## Crystals of three elements, formation energy and volume per atom

Table of formation energy and volume per atom, calculated with LDA in SIESTA 5.4.2, covering 12 crystals of three elements. The mean atomic mass needs no calculation beyond the formula.

| crystal | structure | mean atomic mass (u) | formation energy (eV/atom) | volume per atom (Å³) |
|---|---|---|---|---|
| NaGaTe2 | I-42d | 87.0 | -0.54 | 32.2 |
| GaSbAs2 | P3m1 | 85.3 | 0.06 | 27.4 |
| In2SeS | C2/m | 85.2 | -0.59 | 23.4 |
| InAgS2 | I-42d | 71.7 | -0.55 | 23.4 |
| CuAu5Sn6 | P-3m1 | 146.7 | -0.13 | 21.2 |
| BeHgS2 | P6_3mc | 68.4 | -0.55 | 18.7 |
| Ti3TaSi4 | Pmmm | 54.6 | -0.55 | 14.2 |
| CoPt3Si4 | Pm | 94.6 | -0.73 | 13.8 |
| InAlN2 | Pna2_1 | 42.5 | -1.14 | 12.5 |
| Mg5ZnO6 | P-6m2 | 23.6 | -2.91 | 10.9 |
| WMo3O8 | P2/m | 50.0 | -2.38 | 10.7 |
| LiBO2 | I-42d | 12.4 | -2.83 | 6.9 |

- There is a general tendency here for a larger volume per atom to go with a higher formation energy.
- Compare In2SeS with BeHgS2: In2SeS has the larger volume per atom (23.4 Å³ against 18.7 Å³) but the lower formation energy (-0.59 eV/atom against -0.55 eV/atom).
- Split by whether they contain oxygen: 3 crystals do, with a mean volume per atom of 9.5 Å³, and the rest average 20.8 Å³.
- Of all entries, NaGaTe2 shows the largest volume per atom (32.2 Å³) and LiBO2 the smallest (6.9 Å³).

Volumes from LDA tend to be a little too small, which makes the densities a little too high.